# Calculated work function, density of states near the Fermi level, surface energy and mean nearest-neighbour distance for films that contain silicon

This table holds calculated work function, density of states near the Fermi level, surface energy and mean nearest-neighbour distance for 9 films that contain silicon. The method was PBEsol, run in the unnamed code.

```
crystal         crystal structure    film  work function (eV)  DOS within 0.2 eV of the Fermi level (states/eV per atom)  surface energy (J/m²)  mean nearest-neighbour distance (Å)
NiSi(100)                    Pmmn  13.3 Å                 4.8                                                        0.3                  1.773                                2.304
NiPdSi2(100)               Pmn2_1  11.9 Å                 4.8                                                        0.4                  1.789                                2.301
CoNiSiGe(010)              P2_1/m   4.9 Å                 4.8                                                        0.6                  2.026                                2.246
Si2Ge3Pb(010)                Imm2  12.2 Å                 4.7                                                        0.2                  1.037                                2.465
VReSi4(100)                  C2/m   7.7 Å                 4.5                                                        0.7                  2.637                                2.503
HfTa2Si6(001)                C222  19.9 Å                 4.3                                                        0.4                  2.629                                2.582
LaPt2SiGe(010)               Pmm2   6.5 Å                 4.1                                                        0.7                  1.314                                2.574
TiSiGe(010)                  Fdd2   6.5 Å                 4.0                                                        1.0                  1.970                                2.584
BaSi2(11-20)               P6/mmm  12.3 Å                 3.1                                                        0.4                  0.491                                2.712
```

- Here work function and mean nearest-neighbour distance mostly move in opposite directions. A larger work function usually comes with a smaller mean nearest-neighbour distance.
- HfTa2Si6(001) is an exception. Its work function is larger than that of LaPt2SiGe(010) (4.3 eV against 4.1 eV). Yet its mean nearest-neighbour distance is larger: 2.582 Å against 2.574 Å.
- Split the table in two. The 3 crystals that contain nickel have a mean work function of 4.8 eV. The others have a mean of 4.1 eV.